Computed electron affinity, band gap and ionisation energy across films that contain oxygen

Here are calculated values for 17 films that contain oxygen, covering electron affinity, band gap and ionisation energy, obtained with LDA using CP2K. The crystal structures were relaxed beforehand with PBE.

| crystal | crystal structure | film | electron affinity (eV) | band gap (eV) | ionisation energy (eV) |
|---|---|---|---|---|---|
| MgZnCdO3(11-20) | P3m1 | 6.3 Å | 4.66 | 0.9 | 5.545 |
| MgCd3O4(010) | Cm | 5.3 Å | 4.95 | 1.1 | 6.027 |
| In2O3(0001) | R-3c | 9.8 Å | 5.68 | 1.2 | 6.907 |
| AlInO3(11-20) | R3c | 10.4 Å | 5.37 | 1.6 | 6.975 |
| Ga2O3(100) | C2/m | 18.2 Å | 5.68 | 1.8 | 7.479 |
| Y2SeO2(11-20) | P-3m1 | 7.7 Å | 2.70 | 1.9 | 4.625 |
| MgGeO3(001) | C2/m | 11.8 Å | 5.01 | 2.2 | 7.219 |
| ZrTiPb2O6(010) | Amm2 | 16.1 Å | 3.39 | 2.3 | 5.679 |
| LaAl2BiO6(100) | I-42m | 10.7 Å | 4.07 | 2.3 | 6.414 |
| Al2O3(001) | C2/m | 11.0 Å | 4.29 | 2.6 | 6.877 |
| TiZnO3(0001) | R-3 | 18.8 Å | 3.81 | 3.0 | 6.832 |
| ScHO2(010) | Pnma | 4.9 Å | 2.23 | 3.4 | 5.587 |
| LaAlO3(100) | I4/mcm | 8.1 Å | 2.81 | 3.6 | 6.456 |
| LaBO3(010) | P2_1/m | 10.3 Å | 2.79 | 3.8 | 6.610 |
| Y2Si2O7(110) | C2/m | 10.8 Å | 2.61 | 4.1 | 6.662 |
| La2SO6(001) | C2/c | 4.0 Å | 1.37 | 4.3 | 5.627 |
| Na2SO4(001) | Fddd | 12.5 Å | 2.72 | 4.4 | 7.140 |

As a rough rule in this table, the band gap is smaller for crystals whose electron affinity is larger, although not every pair follows it. One pair that goes against the trend is TiZnO3(0001) and Y2SeO2(11-20). The electron affinity is 3.81 eV for TiZnO3(0001) and 2.70 eV for Y2SeO2(11-20), while the band gap is 3.0 eV and 1.9 eV, so the band gap of TiZnO3(0001) is larger despite its larger electron affinity. Likewise, the electron affinity of Ga2O3(100) is larger than that of MgZnCdO3(11-20) (5.68 eV compared with 4.66 eV), although its band gap (1.8 eV) is larger than the 0.9 eV found for MgZnCdO3(11-20). For the 3 crystals that contain magnesium, the mean band gap is 1.4 eV. The rest of the table averages 2.9 eV.